### Distance to the site's neighbours and substitution energy computed for mercury-doped crystals

We calculate the distance to the site's neighbours and substitution energy of 9 mercury-doped crystals with PBEsol in GPAW, and the following table reports the results.

| crystal | crystal structure | defect | mean distance to neighbours (Å) | substitution energy (eV) |
|---|---|---|---|---|
| MgAlB4 | Immm | Hg-doped, cell of 24 atoms | 2.544 | 3.269 |
| GaAlAs2 | P3m1 | Hg-doped, −0.8% biaxial strain in the (0001) plane, cell of 36 atoms | 2.582 | 1.774 |
| Al2AsP | R3m | Hg-doped, +4.5% biaxial strain in the (0001) plane, cell of 28 atoms | 2.612 | 1.707 |
| Al2B3P5 | Cm | Hg-doped, cell of 30 atoms | 2.434 | 1.707 |
| AlGa2As3 | Imm2 | Hg-doped, cell of 30 atoms | 2.594 | 1.462 |
| MgGa2SnAs4 | I-42m | Hg-doped, cell of 40 atoms | 2.622 | 1.225 |
| AlGa2In2As5 | R3m | Hg-doped, cell of 30 atoms | 2.577 | 1.007 |
| AlSb | Pa-3 | Hg-doped, cell of 32 atoms | 2.804 | 0.417 |
| KGa3 | F222 | Hg-doped, cell of 24 atoms | 2.779 | 0.038 |

Hg-doped MgAlB4 shows the highest substitution energy in the table (3.269 eV), while Hg-doped KGa3 shows the lowest (0.038 eV). A higher substitution energy tends to go with a smaller distance to the site's neighbours in this table. One exception concerns Hg-doped Al2AsP and Hg-doped AlGa2In2As5: Hg-doped Al2AsP has the higher substitution energy, 1.707 eV compared with 1.007 eV, but its distance to the site's neighbours, 2.612 Å, is larger than the 2.577 Å of Hg-doped AlGa2In2As5.

The defect energies refer to neutral defects, with atoms exchanged against the pure elements.